For 13 crystals of space group I-4m2 we have calculated the band gap and effective electron mass with PBEsol, and the runs were done in VASP. The results are tabulated below.

| crystal | band gap (eV) | electron mass (mₑ) |
|---|---|---|
| YScP2O8 | 4.349 | 3.030 |
| LuScP2O8 | 4.456 | 2.890 |
| Lu2VAsO8 | 3.425 | 2.131 |
| LaV2InO8 | 2.330 | 1.580 |
| BaCu4PbO4 | 1.395 | 0.822 |
| HfSi2GeO8 | 1.613 | 0.379 |
| Ga2InB2P5 | 0.364 | 0.316 |
| LiZnInS2 | 1.378 | 0.287 |
| CsRbSnI2Br4 | 0.564 | 0.264 |
| MgZn2SeS2 | 1.931 | 0.166 |
| Al2Ga3As5 | 0.925 | 0.062 |
| AlIn2SbP2 | 0.386 | 0.059 |
| MgZn2Hg2Te5 | 0.338 | 0.040 |

The largest effective electron mass in the table belongs to YScP2O8 (3.030 mₑ), and the smallest to MgZn2Hg2Te5 (0.040 mₑ). By and large, the band gap rises with the effective electron mass. Crystals whose effective electron mass is larger tend to have a band gap that is larger. Compare Ga2InB2P5 and MgZn2SeS2. Although Ga2InB2P5 has the larger effective electron mass (0.316 mₑ, with 0.166 mₑ for MgZn2SeS2), its band gap is smaller, at 0.364 eV against 1.931 eV.

Not all of these crystals need exist outside calculations. Some are purely hypothetical, and these results say nothing about whether they can be made.